For 9 crystals that contain yttrium, we calculated the density, maximum zone-centre phonon frequency without LO shift and mean nearest-neighbour distance with PBEsol, using the unnamed code, and the results are collected in the table below. No calculation is needed for the mean atomic mass, which follows from the formula of each crystal.

| crystal | structure | density (g/cm³) | mean atomic mass (u) | max. phonon at Γ, no LO shift (cm⁻¹) | mean nearest-neighbour distance (Å) |
|---|---|---|---|---|---|
| YCdPd | P-62m | 8.1 | 102.58 | 177.44 | 2.840 |
| LaYO3 | P-6m2 | 4.5 | 55.16 | 607.81 | 2.322 |
| LuYGa2O6 | Imm2 | 7.6 | 49.93 | 700.49 | 2.009 |
| YAl3 | Fm-3m | 3.6 | 42.46 | 255.86 | 2.939 |
| YNbO4 | C2/m | 4.5 | 40.97 | 835.64 | 1.965 |
| YSc3InN5 | I4mm | 5.6 | 40.86 | 641.84 | 2.232 |
| YScN2 | P4/mmm | 5.2 | 40.47 | 526.55 | 2.337 |
| YC2 | I4/mmm | 4.6 | 37.64 | 1646.79 | 1.675 |
| YV2InO8 | I-4 | 5.3 | 36.13 | 820.14 | 1.819 |

There is a broad tendency for the maximum zone-centre phonon frequency without LO shift to be lower in crystals whose mean nearest-neighbour distance is larger. The trend does not hold for YAl3 and YCdPd. Although the mean nearest-neighbour distance of YAl3, 2.939 Å, is larger than that of YCdPd, 2.840 Å, its maximum zone-centre phonon frequency without LO shift is higher, at 255.86 cm⁻¹ against 177.44 cm⁻¹. The highest maximum zone-centre phonon frequency without LO shift in the table belongs to YC2 (1646.79 cm⁻¹), and the lowest belongs to YCdPd (177.44 cm⁻¹).